# Computed shear modulus and elastic constant C11 for crystals that contain aluminium

For 7 crystals that contain aluminium, we calculated the shear modulus and elastic constant C11. The calculations used PBE+D3(BJ) and were carried out in CP2K.

| crystal | structure | shear modulus (GPa) | C11 (GPa) |
|---|---|---|---|
| AlInBi2 | P3m1 | 17.5 | 63.3 |
| AlP | zinc blende | 48.8 | 130.8 |
| AlAs | Pa-3 | 44.0 | 127.3 |
| Al4SbP3 | P-43m | 41.6 | 114.0 |
| LiAlTe2 | R3m | 15.5 | 64.1 |
| Al4Sb3As | P-43m | 32.3 | 87.2 |
| InAlSb2 | P3m1 | 23.8 | 81.7 |

Crystals with a higher elastic constant C11 tend to have a higher shear modulus as well. Compare LiAlTe2 with AlInBi2. The elastic constant C11 is 64.1 GPa for LiAlTe2 and 63.3 GPa for AlInBi2. The shear modulus is 15.5 GPa for LiAlTe2 and 17.5 GPa for AlInBi2. So LiAlTe2 has the higher elastic constant C11 but the lower shear modulus. At the top of the shear modulus scale sits AlP, with 48.8 GPa. At the bottom sits LiAlTe2, with 15.5 GPa.